Crystals of space group C2/m compared by mean nearest-neighbour distance, density and formation energy

Calculated values only: mean nearest-neighbour distance, density and formation energy of 9 crystals of space group C2/m, obtained with VASP 6.6.1 at the PBEsol level.

```
crystal     mean nearest-neighbour distance (Å)  density (g/cm³)  formation energy (eV/atom)
NbSn2Te6                                 2.8563            6.910                     -0.1982
Zr2Nb2ReW                                2.8242           11.005                     -0.1752
Nb3Mo5                                   2.7224            9.819                     -0.0849
BaLaPd4As4                               2.6689            8.430                     -0.8634
Sr2TaAlSe6                               2.6314            5.812                     -1.1493
Li4NiPdAs4                               2.5159            4.799                     -0.4843
TiTaSi4                                  2.4920            6.603                     -0.5190
Co2NiPdSi8                               2.3035            5.273                     -0.5005
Zr4Ta3N7                                 2.2089           10.665                     -1.5912
```

The mean nearest-neighbour distance ranges from 2.2089 Å for Zr4Ta3N7 to 2.8563 Å for NbSn2Te6. Broadly, where the formation energy is higher, the mean nearest-neighbour distance is larger too. Compare Co2NiPdSi8 with Sr2TaAlSe6. The formation energy of Co2NiPdSi8 is -0.5005 eV/atom, that of Sr2TaAlSe6 -1.1493 eV/atom, and yet the mean nearest-neighbour distance of Co2NiPdSi8 (2.3035 Å) is smaller than that of Sr2TaAlSe6 (2.6314 Å).